This table gives calculated values, not measured ones: the Fermi velocity and density of states near the Fermi level of 9 crystals of space group R3m that contain sulfur, obtained with r2SCAN in VASP. A relaxation with PBE precedes these calculations and supplies the crystal structures. The calculations do not produce the mean atomic mass. It comes directly from the chemical formula.

```
crystal,mean Fermi velocity (×10⁵ m/s),mean atomic mass (u),DOS within 0.2 eV of the Fermi level (states/eV per atom)
AgRuSO,2.6,64.25,0.43
CdCuS2,3.7,60.02,0.58
NaZrS2,5.0,44.58,0.40
HgSnTeS,6.3,119.74,0.39
YbTlSeS,2.8,122.12,0.63
CdNiS2,3.2,58.81,0.43
ZrAgS2,4.7,65.80,0.40
FeAgSO,2.6,52.94,0.69
LiZrS2,5.3,40.57,0.37
```

Among the 3 crystals that contain zirconium, the mean Fermi velocity is 5.0 ×10⁵ m/s, against 3.5 ×10⁵ m/s for all other entries. The table shows a tendency for the density of states near the Fermi level to decrease as the Fermi velocity increases. CdCuS2 departs from this tendency: its Fermi velocity is higher than that of AgRuSO (3.7 ×10⁵ m/s against 2.6 ×10⁵ m/s), yet its density of states near the Fermi level is higher (0.58 states/eV per atom against 0.43 states/eV per atom).